We report the surface energy, mean nearest-neighbour distance, band gap and ionisation energy of 13 films with (11-20) faces that contain antimony. The values were obtained from PBEsol calculations in GPAW.

| crystal | crystal structure | film | surface energy (J/m²) | mean nearest-neighbour distance (Å) | band gap (eV) | ionisation energy (eV) |
|---|---|---|---|---|---|---|
| Ga2SbAs(11-20) | R3m | 4.2 Å | 0.5 | 2.470 | 1.22 | 5.059 |
| In2SbAs(11-20) | P3m1 | 4.4 Å | 0.4 | 2.633 | 1.50 | 5.155 |
| GaInSb2(11-20) | R3m | 8.9 Å | 0.5 | 2.686 | 0.64 | 4.609 |
| CaGaAgSb2(11-20) | P3m1 | 4.5 Å | 0.4 | 2.738 | 1.08 | 4.632 |
| AlGa2Sb2As(11-20) | P3m1 | 4.2 Å | 0.5 | 2.516 | 1.34 | 5.100 |
| In2SbP(11-20) | R3m | 6.6 Å | 0.5 | 2.604 | 0.26 | 4.878 |
| Ga3Sb2As(11-20) | P3m1 | 6.3 Å | 0.6 | 2.554 | 0.00 | 4.757 |
| Al2SbP(11-20) | P3m1 | 8.2 Å | 0.6 | 2.416 | 1.22 | 5.147 |
| Ga3SbAs2(11-20) | P3m1 | 8.3 Å | 0.6 | 2.484 | 0.79 | 4.820 |
| AlGa3Sb4(11-20) | P3m1 | 10.8 Å | 0.5 | 2.632 | 0.87 | 4.804 |
| GaBSb2(11-20) | P3m1 | 7.9 Å | 0.4 | 2.339 | 0.37 | 4.616 |
| Al3Ga2Sb5(11-20) | R3m | 4.3 Å | 0.5 | 2.612 | 1.26 | 5.041 |
| GaBSbAs(11-20) | R3m | 7.7 Å | 0.8 | 2.190 | 0.55 | 4.890 |

Crystals with a higher ionisation energy tend to have a larger band gap as well. A departure from this pattern appears for In2SbP(11-20) and CaGaAgSb2(11-20). The ionisation energy is higher for In2SbP(11-20) (4.878 eV) than for CaGaAgSb2(11-20) (4.632 eV), yet the band gap is smaller for In2SbP(11-20) (0.26 eV) than for CaGaAgSb2(11-20) (1.08 eV). Averaged over the 4 crystals that contain aluminium, the band gap is 1.17 eV, against 0.71 eV for the rest.